### How crystals of space group R3m compare in density, volume per atom and maximum zone-centre phonon frequency without LO shift

Each of the 9 crystals of space group R3m in this table comes with its density, volume per atom and maximum zone-centre phonon frequency without LO shift, as calculated with PET-MAD-S 1.6 in UPET 0.3.1.

```
crystal     density (g/cm³)  volume per atom (Å³)  max. phonon at Γ, no LO shift (cm⁻¹)
Mg2ZnHgTe4             5.22                  32.8                                294.07
NaBiTeSe               6.06                  30.0                                152.20
Hg5Se4S                7.72                  29.1                                239.37
Sn4SeS7                4.49                  24.0                                320.55
GaBSbAs                5.66                  20.3                                614.78
Zr2HfNb2N5             8.87                  11.5                                530.89
Zr2TaNb2N5             9.04                  11.4                                567.55
HfMoCN                11.26                  11.1                                647.99
ZnAlGaO4               5.21                  10.3                                749.71
```

Here volume per atom and maximum zone-centre phonon frequency without LO shift pull in opposite directions. Where the volume per atom is larger, the maximum zone-centre phonon frequency without LO shift is usually lower. Mg2ZnHgTe4 and NaBiTeSe go against this trend. Mg2ZnHgTe4 has the larger volume per atom (32.8 Å³ against 30.0 Å³), yet its maximum zone-centre phonon frequency without LO shift is higher, at 294.07 cm⁻¹ against 152.20 cm⁻¹. On average, the volume per atom is 11.3 Å³ for the 3 crystals that contain nitrogen and 24.4 Å³ for the others. Of all the crystals here, Mg2ZnHgTe4 has the largest volume per atom (32.8 Å³) and ZnAlGaO4 the smallest (10.3 Å³).